**Computed minimum optical phonon frequency, mean nearest-neighbour distance, band gap and maximum zone-centre phonon frequency without LO shift of crystals that contain sulfur**

Each row of the table is one of 11 crystals that contain sulfur. The columns hold minimum optical phonon frequency, mean nearest-neighbour distance, band gap and maximum zone-centre phonon frequency without LO shift, and these were computed in the unnamed plane-wave code with PBE.

```
crystal	min. optical phonon at Γ (cm⁻¹)	mean nearest-neighbour distance (Å)	band gap (eV)	max. phonon at Γ, no LO shift (cm⁻¹)
Ba2PbBiS6 (C2/m)	-62.56	2.79	0.0	255.3
Hg5Te2S3 (R3m)	13.55	2.64	0.0	249.0
NbTeS (F-43m)	63.39	2.60	0.0	377.1
Cd4SeS3 (Pmm2)	41.76	2.58	0.8	272.1
Ca4NbBiS8 (C2/m)	-212.48	2.57	0.0	359.8
TiSnS4 (Imma)	-138.29	2.48	0.0	341.7
Cr2CdS4 (spinel)	92.38	2.44	0.5	366.9
Ni2SeS (P-6m2)	87.31	2.43	0.0	222.2
MgZn4S5 (R3m)	43.87	2.37	2.1	381.3
NbCu3S4 (P-43m)	85.20	2.34	1.7	420.2
Ga2S3 (Cc)	69.65	2.27	1.7	383.5
```

The largest mean nearest-neighbour distance in this set belongs to Ba2PbBiS6, and the smallest mean nearest-neighbour distance belongs to Ga2S3. Their values are 2.79 Å and 2.27 Å. Most crystals with a larger mean nearest-neighbour distance have a smaller band gap. This is a tendency, not a strict rule. Cd4SeS3 and Ni2SeS go against this tendency. Cd4SeS3 has the larger mean nearest-neighbour distance of the two (2.58 Å and 2.43 Å), but its band gap of 0.8 eV is larger than that of Ni2SeS, which is 0.0 eV. Look for negative numbers among the phonon frequencies. They stand for imaginary frequencies, which mean that this form of the structure is not stable.